What follows are the calculated band gaps of 14 crystals that contain tellurium. The method was r2SCAN+D3(BJ), and the program was VASP 6.6.1. The geometries used here were relaxed in advance with PBE. The mean atomic mass is not a computed result. It follows directly from each formula.

\begin{tabular}{lrrr}
\hline
crystal & structure & band gap (eV) & mean atomic mass (u) \\
\hline
Hg4Te3Se & R3m & 0.0 & 158 \\
LaAsTe3 & P2\_1/m & 0.0 & 119 \\
In3SbTe5Se & Cm & 0.0 & 118 \\
Ag2Te & P2\_1/c & 0.0 & 114 \\
LaBiTe3 & Cmcm & 0.2 & 146 \\
ZnGa2Te4 & Ama2 & 0.5 & 102 \\
BiSb3Te5Se & Cm & 0.6 & 129 \\
Zn6HgTe7 & R3m & 0.8 & 106 \\
ZnGa2Te4 & I-42m & 0.8 & 102 \\
ZnGa2Te4 & Aem2 & 1.1 & 102 \\
Ga4Te2SeS & Pm & 1.1 & 81 \\
ZnGa2Te4 & I-4 & 1.4 & 102 \\
Al4Te2SeS & Pm & 1.8 & 59 \\
CsKTeCl6 & F-43m & 2.9 & 57 \\
\hline
\end{tabular}

Look down the table, and a pattern appears. A higher mean atomic mass generally goes with a smaller band gap. BiSb3Te5Se and Ag2Te go against this tendency. BiSb3Te5Se has the higher mean atomic mass, 129 u against 114 u. Yet its band gap is larger, 0.6 eV against 0.0 eV.